Computed volume per atom and density of selected crystals that contain antimony

The table below gives the volume per atom and density of 12 crystals that contain antimony, which I calculated with PBEsol in VASP.

```
crystal              volume per atom (Å³)  density (g/cm³)
Al3SbP2 (I-4m2)                      23.1            3.168
NaSbS2 (C2/m)                        22.3            3.880
AlIn4SbP4 (I-4)                      25.8            4.716
AlGa3In2Sb2As4 (Cm)                  26.4            5.286
Ga2BSbAs2 (I-4m2)                    21.1            5.527
GaIn4Sb4P (Imm2)                     31.3            5.551
GaB3Sb3P (R3m)                       18.4            5.627
Al3Ga4Sb3N4 (Cm)                     16.4            5.642
GaIn2Sb3N6 (Cm)                      17.0            6.112
BaCrSb2 (I4/mmm)                     28.8            6.248
GeSb2Te4 (R-3m)                      28.9            6.793
EuCd2SbP (P3m1)                      25.1            6.993
```

There is no evident tendency linking density and volume per atom among these entries. Density is the mean atomic mass divided by the volume per atom. With the mass in u and the volume in Å³, multiplying by 1.6605 gives the density in g/cm³.

GaIn4Sb4P and Al3Ga4Sb3N4 have nearly the same density (5.551 g/cm³ and 5.642 g/cm³) but clearly different volume per atom (31.3 Å³ and 16.4 Å³). Of all entries, GaIn4Sb4P shows the largest volume per atom (31.3 Å³) and Al3Ga4Sb3N4 the smallest (16.4 Å³).